Table of mean nearest-neighbour distance, band gap, density and formation energy for crystals of space group R-3

Calculations with PBE in the unnamed code yield the mean nearest-neighbour distance, band gap, density and formation energy of 11 crystals of space group R-3, which the table collects. Volumes calculated with PBE tend to exceed measured ones a little, so the densities come out slightly low.

| crystal | mean nearest-neighbour distance (Å) | band gap (eV) | density (g/cm³) | formation energy (eV/atom) |
|---|---|---|---|---|
| Ba2InSbO6 | 2.194 | 0.878 | 6.8 | -2.10 |
| Li2TaAsO6 | 1.894 | 2.653 | 6.2 | -2.06 |
| SnSb7 | 2.997 | 0.000 | 6.6 | 0.11 |
| VMnB2Se6 | 2.085 | 0.000 | 4.9 | -0.20 |
| La4Ti3O12 | 2.029 | 3.019 | 6.2 | -3.33 |
| La2GaFeO6 | 2.087 | 0.493 | 6.7 | -2.49 |
| TiCoO3 | 1.917 | 0.000 | 5.0 | -2.08 |
| LiBiO3 | 2.116 | 1.188 | 6.7 | -1.18 |
| Hf3Ni4 | 2.554 | 0.000 | 11.9 | -0.49 |
| ZnSiO3 | 1.833 | 3.610 | 5.0 | -2.11 |
| Li2TaSbO6 | 1.980 | 2.943 | 6.3 | -2.15 |

The band gap and the formation energy mostly move in opposite directions: crystals with a larger band gap usually show a lower formation energy. Li2TaAsO6 and La2GaFeO6 depart from this pattern. The band gap is larger for Li2TaAsO6 (2.653 eV) than for La2GaFeO6 (0.493 eV), yet the formation energy of Li2TaAsO6, at -2.06 eV/atom, is higher than the -2.49 eV/atom found for La2GaFeO6. The 8 crystals that contain oxygen have a mean band gap of 1.848 eV, the others one of 0.000 eV.